### Table of density, net spin moment per atom and mean nearest-neighbour distance, crystals that contain tantalum

This table holds calculated density, net spin moment per atom and mean nearest-neighbour distance for 7 crystals that contain tantalum. The method was PBEsol, and the program was VASP. Mean atomic mass is a property of the formula, not an output of the calculations.

```
crystal,structure,density (g/cm³),mean atomic mass (u),net moment per atom (μB),mean nearest-neighbour distance (Å)
TaRu2W,Heusler,15.58,142,0.07,2.70
Ta2VMn3Sn2,Amm2,10.92,102,0.59,2.63
TaCo3,I4/mmm,12.64,89,0.50,2.55
Ta2NbCo3SiGe2,Amm2,11.00,89,0.12,2.44
Ta2FeO6,P4_2/mnm,8.28,57,0.44,1.99
TiTaO4,I-4m2,6.63,49,0.11,1.99
Ti2TaNbO8,C222,5.67,41,0.11,1.98
```

The mean nearest-neighbour distance spans from 1.98 Å for Ti2TaNbO8 to 2.70 Å for TaRu2W. A larger mean nearest-neighbour distance usually goes with a higher mean atomic mass in this table.